## Crystals of space group P-1: Young's modulus, bulk modulus and mean nearest-neighbour distance

This entry records calculated Young's modulus, bulk modulus and mean nearest-neighbour distance for 13 crystals of space group P-1. All values were obtained with PET-OMat-S+D3(BJ) as implemented in UPET 0.3.1.

| crystal | Young's modulus (GPa) | bulk modulus (GPa) | mean nearest-neighbour distance (Å) |
|---|---|---|---|
| C8NCl4 | 16.81 | 12 | 1.46 |
| H2C9S2Br2N2 | 23.07 | 15 | 1.40 |
| Cd3Br4Cl2 | 23.19 | 19 | 2.72 |
| AlInAg2Cl8 | 22.09 | 20 | 2.44 |
| As2Se3S11 | 30.61 | 22 | 2.20 |
| RbIn2AgBr8 | 23.23 | 23 | 2.73 |
| MgZnBr3Cl | 29.99 | 23 | 2.58 |
| Sb2As2Te3SeS2 | 45.80 | 32 | 2.63 |
| Bi4Sb2Te3Se4S2 | 46.26 | 35 | 2.82 |
| Sb4As4Te6Se5S | 50.33 | 36 | 2.74 |
| Sn3Se2S4 | 52.36 | 37 | 2.61 |
| MnS2 | 82.37 | 51 | 2.23 |
| ScAl2Ga2N5 | 360.07 | 220 | 2.04 |

Crystals with a higher bulk modulus tend to have a higher Young's modulus as well. The tendency does not hold for RbIn2AgBr8 and As2Se3S11. Although the bulk modulus of RbIn2AgBr8 is higher (23 GPa, compared with 22 GPa), its Young's modulus of 23.23 GPa is lower than the 30.61 GPa of As2Se3S11. Averaged over the 3 crystals that contain nitrogen, the bulk modulus is 82 GPa. For the others the average is 30 GPa. ScAl2Ga2N5 shows the highest bulk modulus, 220 GPa, whereas C8NCl4 shows the lowest, 12 GPa.